### Crystals of four elements compared by minimum direct gaps

This table covers 15 crystals of four elements. Their minimum direct gaps were calculated in VASP at the LAK level. All crystal structures used here come from an earlier relaxation with r2SCAN. No calculation is needed for the mean atomic mass, which the formula fixes.

```
crystal      structure  mean atomic mass (u)  minimum direct gap (eV)
Zr2HfGeO8         Amm2                    47                    3.462
Zr3SnPb2O9      P4/mmm                    63                    2.715
TiAlCN            P3m1                    25                    1.150
Mg3Zn2Cd3O8       Pmm2                    42                    1.879
Tl6SiGeF14        Cmmm                    72                    3.956
KLaHf2O6         Fm-3m                    63                    3.564
MgCd2Te2Se          Cm                    97                    1.777
Al4SbP2N         P-4m2                    38                    0.703
Sc2TiPbO6          R32                    44                    2.131
LuScAl2O6       P2_1/c                    37                    3.857
Y2Al3B3N8           Pm                    25                    2.019
ZrTiSn2O6         P4mm                    47                    2.812
LuScTa2O8           P2                    59                    4.833
AlGa3Sb2As2       Cmm2                    79                    0.799
Ba3HfTi2O9      P4/mmm                    55                    2.471
```

Comparing mean atomic mass with minimum direct gap across the table reveals no clear pattern. In this set, the minimum direct gap is largest for LuScTa2O8 (4.833 eV) and smallest for Al4SbP2N (0.703 eV).